Summary of calculated density and volume per atom in crystals that contain cobalt

Here we summarize PBE calculations in Quantum ESPRESSO 7.5 of the density and volume per atom for 14 crystals that contain cobalt. Only the mean atomic mass is not a calculated result. It is obtained from the chemical formula. With PBE, expect volumes slightly above the measured values and therefore densities slightly below them.

| crystal | mean atomic mass (u) | density (g/cm³) | volume per atom (Å³) |
|---|---|---|---|
| Cs3CoBr5 (I4/mcm) | 95 | 3.80 | 41.579 |
| V2MnCoAs2 (R3m) | 61 | 7.18 | 14.090 |
| CoAuSe2C2 (Pc) | 73 | 8.82 | 13.739 |
| AlCoIrW (P4mm) | 115 | 14.30 | 13.414 |
| MnCoNiPd (Pmm2) | 70 | 9.03 | 12.828 |
| TaCo3 (Cu3Au type) | 89 | 12.40 | 11.975 |
| CdCoO2 (P4/mmm) | 51 | 7.14 | 11.828 |
| Co3NiRu (I4mm) | 67 | 9.49 | 11.777 |
| LiCoF4 (P2_1/c) | 24 | 3.49 | 11.255 |
| Mn2CoNi (Pmmm) | 57 | 8.43 | 11.203 |
| Co21Pt2B6 (Fm-3m) | 58 | 9.70 | 9.996 |
| Fe2Co21B6 (Fm-3m) | 49 | 8.32 | 9.737 |
| AlCoO3 (R-3) | 27 | 5.05 | 8.808 |
| FeCoB2 (P2_1/m) | 34 | 7.21 | 7.848 |

As a rule, the mean atomic mass is higher where the volume per atom is larger, with some exceptions. Compare V2MnCoAs2 and TaCo3. The volume per atom is larger for V2MnCoAs2 (14.090 Å³ against 11.975 Å³), but the mean atomic mass of V2MnCoAs2 is lower (61 u against 89 u), contrary to the trend.

LiCoF4 and Fe2Co21B6 also go against the tendency. The volume per atom of LiCoF4 is larger (11.255 Å³ against 9.737 Å³), but its mean atomic mass (24 u) is lower than that of Fe2Co21B6 (49 u). The crystals TaCo3 and CdCoO2 have nearly the same volume per atom, 11.975 Å³ and 11.828 Å³, but clearly different values of mean atomic mass, 89 u and 51 u. The volume per atom is largest for Cs3CoBr5, with 41.579 Å³, and smallest for FeCoB2, with 7.848 Å³.